## Computed density, mean nearest-neighbour distance and formation energy for crystals that contain sulfur

For 16 crystals that contain sulfur, the density, mean nearest-neighbour distance and formation energy come from calculations with MACE-MPA-0 in MACE. The table collects them.

\begin{tabular}{lrrrr}
\hline
crystal & structure & density (g/cm³) & mean nearest-neighbour distance (Å) & formation energy (eV/atom) \\
\hline
Hf2SN2 & Immm & 8.2 & 2.22 & -1.787 \\
La4P2S3 & P-6m2 & 4.6 & 2.87 & -1.619 \\
ZrHfS4 & Pc & 5.4 & 2.57 & -1.443 \\
Mg4Se3S & R3m & 2.9 & 2.55 & -1.293 \\
ScAlGaInS6 & R3 & 3.7 & 2.46 & -0.942 \\
Mg3Hg3SeS5 & P31m & 4.9 & 2.52 & -0.772 \\
VS2 & Pbcn & 3.9 & 2.27 & -0.740 \\
Nb3CS2 & P-3m1 & 6.8 & 2.40 & -0.668 \\
ZnCd3Se2S2 & P3m1 & 4.9 & 2.55 & -0.653 \\
GaCd2CuS4 & Cm & 4.3 & 2.35 & -0.558 \\
Cd4S3O & Pm-3m & 6.1 & 2.67 & -0.544 \\
Sn5Se3S2 & C2/m & 5.6 & 2.95 & -0.422 \\
ReSnS4 & Imma & 5.5 & 2.44 & -0.310 \\
InGeSbS4 & I-4m2 & 4.5 & 2.61 & -0.233 \\
LiCuBi2S6 & R3 & 5.2 & 2.48 & -0.188 \\
Ag3AsS3 & R3c & 5.3 & 2.37 & -0.109 \\
\hline
\end{tabular}

Here the formation energy and the density seem unrelated. Neither tracks the other in a clear way. Of all crystals in the table, Ag3AsS3 has the highest formation energy and Hf2SN2 the lowest.